We calculated the density of states near the Fermi level and volume per atom of 14 crystals that contain vanadium with PBE+D3(BJ), using VASP 6.6.1. The results are given in the table.

\begin{tabular}{lrrr}
\hline
crystal & structure & DOS within 0.2 eV of the Fermi level (states/eV per atom) & volume per atom (Å³) \\
\hline
VSnTe4 & P3m1 & 0.8 & 27.635 \\
VInTe4 & P-6m2 & 0.7 & 26.874 \\
VTlP2Br2 & P-6m2 & 0.5 & 22.974 \\
HfVPtSe6 & P3m1 & 0.3 & 21.386 \\
VBrO & Pmmn & 0.8 & 17.706 \\
VWAs2Cl2 & P-6m2 & 0.6 & 17.369 \\
TiVS4 & P-3m1 & 0.4 & 16.941 \\
TiVS4 & P2/m & 0.6 & 16.852 \\
VWS4 & R3m & 0.3 & 16.773 \\
VSbAs2F2 & P-6m2 & 0.4 & 16.569 \\
VS2 & R-3m & 0.7 & 16.453 \\
VCrS4 & P2/m & 0.6 & 16.115 \\
VAsF & P3m1 & 0.6 & 14.125 \\
VAsH & P3m1 & 0.6 & 12.569 \\
\hline
\end{tabular}

At 27.635 Å³, the volume per atom of VSnTe4 is the largest in the set. The volume per atom of VAsH is the smallest, at 12.569 Å³. The volume per atom and the density of states near the Fermi level show no clear relation in this table. The volume per atom of VBrO (17.706 Å³) is close to that of VWAs2Cl2 (17.369 Å³). The density of states near the Fermi level, however, is 0.8 states/eV per atom for VBrO and 0.6 states/eV per atom for VWAs2Cl2.